# Computed c-axis lattice thermal conductivity at 300 K, formation energy and minimum direct gap across crystals of space group I-42d

Here we compare c-axis lattice thermal conductivity at 300 K, formation energy and minimum direct gap for 9 crystals of space group I-42d. The values come from calculations with r2SCAN, run in the unnamed code.

| crystal | c-axis lattice thermal conductivity at 300 K (W/(m K)) | formation energy (eV/atom) | minimum direct gap (eV) |
|---|---|---|---|
| CdSiAs2 | 7 | -0.209 | 1.089 |
| ZnGeAs2 | 21 | -0.232 | 0.604 |
| MgCdSe2 | 6 | -1.114 | 2.123 |
| Zn2TeSe | 11 | -0.691 | 1.734 |
| CdGeP2 | 15 | -0.171 | 1.247 |
| MgCdTe2 | 6 | -0.812 | 2.105 |
| MgZnS2 | 15 | -1.320 | 3.393 |
| Cd2TeSe | 5 | -0.658 | 1.035 |
| GaCuSe2 | 9 | -0.575 | 0.566 |

There is a tendency here. Crystals with a higher formation energy mostly show a smaller minimum direct gap. Take CdGeP2 and GaCuSe2. CdGeP2 has the higher formation energy, -0.171 eV/atom against -0.575 eV/atom. But its minimum direct gap is larger, 1.247 eV against 0.566 eV. Of all the crystals here, CdGeP2 has the highest formation energy. Its value is -0.171 eV/atom. The lowest formation energy is that of MgZnS2, -1.320 eV/atom. Of the crystals listed, 3 contain magnesium. On average their formation energy is -1.082 eV/atom, against -0.423 eV/atom for the rest.